The electronic permittivity and shear modulus listed here for 8 crystals of space group I4_1/amd that contain oxygen are calculated values (PBE, VASP).

\begin{tabular}{lrr}
\hline
crystal & electronic relative permittivity & shear modulus (GPa) \\
\hline
SiO2 & 3.256 & 150 \\
HfSiO4 & 3.926 & 106 \\
SnSiO4 & 3.975 & 84 \\
NaLuO2 & 3.638 & 70 \\
YPO4 & 3.288 & 61 \\
SnO2 & 4.302 & 48 \\
ZrO2 & 4.437 & 40 \\
CeO2 & 5.769 & 22 \\
\hline
\end{tabular}

On the whole, the shear modulus is lower for crystals whose electronic permittivity is higher. The tendency fails for HfSiO4 compared with YPO4. Its electronic permittivity is higher (3.926 against 3.288), but its shear modulus is higher (106 GPa against 61 GPa). Of all entries, SiO2 reaches the highest shear modulus, 150 GPa, while CeO2 has the lowest shear modulus, 22 GPa. With almost equal electronic permittivities, 3.256 for SiO2 and 3.288 for YPO4, the two crystals still differ clearly in shear modulus: 150 GPa against 61 GPa.